**Substitution energy and distance to the site's neighbours of silicon-doped crystals that contain nitrogen**

The substitution energy and distance to the site's neighbours shown here for 11 silicon-doped crystals that contain nitrogen were not measured but calculated, with PET-OMat-S as implemented in UPET 0.3.1.

| crystal | crystal structure | defect | substitution energy (eV) | mean distance to neighbours (Å) |
|---|---|---|---|---|
| YSc4N5 | R-3m | Si-doped, cell of 30 atoms | 5.9 | 2.5220 |
| Zr2CN | R-3m | Si-doped, cell of 32 atoms | 3.0 | 2.4804 |
| Al2Ga2PN3 | P3m1 | Si-doped, cell of 32 atoms | 1.4 | 2.3634 |
| V3Ga3N8 | Pm | Si-doped, cell of 28 atoms | 1.2 | 1.8723 |
| Al3GaIn2N6 | P3m1 | Si-doped, cell of 36 atoms | 1.1 | 1.8275 |
| AlGaInN3 | Cm | Si-doped, cell of 36 atoms | −2.4 | 1.8058 |
| GaInN2 | P-4m2 | Si-doped, −2% biaxial strain in the (001) plane, cell of 32 atoms | −1.3 | 1.8002 |
| Al2GaN3 | Cm | Si-doped, cell of 24 atoms | 1.6 | 1.7992 |
| Al3Ga5N8 | P3m1 | Si-doped, cell of 48 atoms | −1.0 | 1.7894 |
| Ge3N4 | P31c | Si-doped, cell of 28 atoms | −2.3 | 1.7648 |
| P3N5 | Imm2 | Si-doped, cell of 32 atoms | −0.2 | 1.7062 |

In most cases, a higher substitution energy was accompanied by a larger distance to the site's neighbours. This did not hold for Si-doped P3N5 and Si-doped AlGaInN3. The substitution energy of Si-doped P3N5, −0.2 eV, exceeded that of Si-doped AlGaInN3, −2.4 eV, but the distance to the site's neighbours of Si-doped P3N5 was smaller, at 1.7062 Å against 1.8058 Å. Among these crystals, Si-doped AlGaInN3 had the lowest substitution energy (−2.4 eV) and Si-doped YSc4N5 the highest (5.9 eV). The defects were treated as neutral, and their energies referred to atoms exchanged with the pure elements.